### Computed work function, surface energy and density of states near the Fermi level for a set of films that contain platinum

Calculated values of the work function, surface energy and density of states near the Fermi level are presented for 16 films that contain platinum. The calculations were carried out with VASP 6.6.1 at the PBEsol level.

| crystal | crystal structure | film | work function (eV) | surface energy (J/m²) | DOS within 0.2 eV of the Fermi level (states/eV per atom) |
|---|---|---|---|---|---|
| VPt2(010) | Immm | 9.4 Å | 4.86 | 3.1 | 1.177 |
| NbPt2(001) | Immm | 4.2 Å | 5.49 | 2.6 | 1.034 |
| CoPt(11-20) | R-3m | 5.3 Å | 4.98 | 2.4 | 1.288 |
| FeNiPt(11-20) | P3m1 | 5.3 Å | 4.79 | 2.3 | 1.129 |
| CoNi2Pt2(010) | Imm2 | 3.6 Å | 5.08 | 2.3 | 1.595 |
| Pt2SiGe(010) | Pmc2_1 | 12.0 Å | 4.72 | 1.9 | 0.430 |
| TiPt(001) | Pmma | 4.8 Å | 4.29 | 1.9 | 0.839 |
| TiPtSi2(010) | Pmn2_1 | 5.5 Å | 4.15 | 1.8 | 0.814 |
| AuPt(11-20) | R-3m | 7.0 Å | 5.10 | 1.8 | 0.906 |
| Pt2Si(10-10) | P-62m | 22.5 Å | 5.22 | 1.7 | 0.233 |
| Al3Ni2Pt(100) | Cmmm | 8.3 Å | 4.83 | 1.6 | 0.442 |
| Al4Pt(110) | I4/m | 4.4 Å | 4.51 | 1.3 | 0.570 |
| LaInPt(10-10) | P-62m | 13.2 Å | 2.93 | 1.2 | 0.780 |
| PtGe2(001) | Pnnm | 4.4 Å | 4.84 | 1.2 | 0.468 |
| PtPb(10-10) | NiAs type | 3.7 Å | 4.17 | 0.8 | 0.583 |
| PtTe(10-10) | NiAs type | 3.7 Å | 4.63 | 0.4 | 0.348 |

Values of the density of states near the Fermi level range from 0.233 states/eV per atom for Pt2Si(10-10) to 1.595 states/eV per atom for CoNi2Pt2(010). In broad terms, the surface energy tends to be higher where the density of states near the Fermi level is higher. One exception is LaInPt(10-10) relative to Pt2SiGe(010). The density of states near the Fermi level is 0.780 states/eV per atom for LaInPt(10-10) and 0.430 states/eV per atom for Pt2SiGe(010), but the surface energy of LaInPt(10-10), 1.2 J/m², is lower than the 1.9 J/m² of Pt2SiGe(010). Among the 3 crystals that contain silicon, the mean density of states near the Fermi level is 0.492 states/eV per atom. The remaining crystals have a mean of 0.858 states/eV per atom.